**Calculated values of lattice parameter a, elastic constant C12, c-axis thermal expansion coefficient at 300 K and Poisson's ratio for crystals of the CdI2 type**

Calculations with PET-OMAD-S, performed in UPET, yield the lattice parameter a, elastic constant C12, c-axis thermal expansion coefficient at 300 K and Poisson's ratio of the 8 crystals of the CdI2 type listed below.

\begin{tabular}{lrrrr}
\hline
crystal & a (Å) & C12 (GPa) & c-axis thermal expansion coefficient at 300 K (×10⁻⁶/K) & Poisson's ratio \\
\hline
IrRu2 & 2.6773 & 183.12 & 6.7 & 0.22 \\
PtRu2 & 2.6913 & 206.34 & 5.5 & 0.28 \\
V2C & 2.8513 & 115.28 & 2.6 & 0.32 \\
Ag2O & 3.0859 & 85.30 & 53.5 & 0.38 \\
CaGe2 & 3.9988 & 38.74 & 7.1 & 0.28 \\
BaSi2 & 4.0374 & 36.07 & 8.6 & 0.23 \\
SrGe2 & 4.1048 & 29.50 & -41.7 & 0.27 \\
BaGe2 & 4.2028 & 25.80 & 9.1 & 0.24 \\
\hline
\end{tabular}

A larger lattice parameter a goes, as a rule, with a lower elastic constant C12. Of PtRu2 and IrRu2, it is PtRu2 that has the larger lattice parameter a (2.6913 Å, against 2.6773 Å for IrRu2). Its elastic constant C12, however, is higher: 206.34 GPa against 183.12 GPa. Descending the group in the series CaGe2 3.9988 Å, SrGe2 4.1048 Å, BaGe2 4.2028 Å, the lattice parameter a grows from each member to the next.